The mean nearest-neighbour distance and formation energy shown below were computed for 19 crystals that contain tungsten using LDA in GPAW. The calculations leave open whether all of these crystals can be made. Several exist, so far, only on paper.

| crystal | structure | mean nearest-neighbour distance (Å) | formation energy (eV/atom) |
|---|---|---|---|
| K2WSnF12 | Cmmm | 1.961 | -2.8890 |
| WSiO4 | P-42_1m | 1.795 | -2.5234 |
| WSiGe2O8 | Cmm2 | 1.842 | -2.2421 |
| K2WCl6 | Fm-3m | 2.550 | -1.5550 |
| Ta3WN4 | P-3m1 | 2.181 | -1.2654 |
| TaWCN | Pmm2 | 2.184 | -0.8842 |
| WMoSe2S2 | P3m1 | 2.444 | -0.8637 |
| TaW2N3 | P-6m2 | 2.171 | -0.8580 |
| Zr2TiWSi4 | Pm | 2.501 | -0.6861 |
| WSe2 | R3m | 2.508 | -0.6101 |
| WMo3N2 | C2/m | 2.079 | -0.5542 |
| Ta3WC4 | C2/m | 2.179 | -0.4900 |
| W3Si4Ge2 | C2/m | 2.594 | -0.2767 |
| CoWSi | half-Heusler | 2.367 | -0.1854 |
| Nb2WMo | P2/m | 2.742 | -0.0781 |
| TaNbW2 | Pmmm | 2.752 | -0.0697 |
| WMo2 | Cmmm | 2.696 | -0.0103 |
| IrW7 | Pm-3 | 2.554 | 0.0077 |
| WMo | R-3m | 2.676 | 0.3992 |

In most cases, a crystal with a higher formation energy than another also has a larger mean nearest-neighbour distance. An example of an exception is provided by WMo3N2 and K2WCl6. The formation energy is higher for WMo3N2 (-0.5542 eV/atom) than for K2WCl6 (-1.5550 eV/atom), but the mean nearest-neighbour distance is smaller for WMo3N2, at 2.079 Å against 2.550 Å.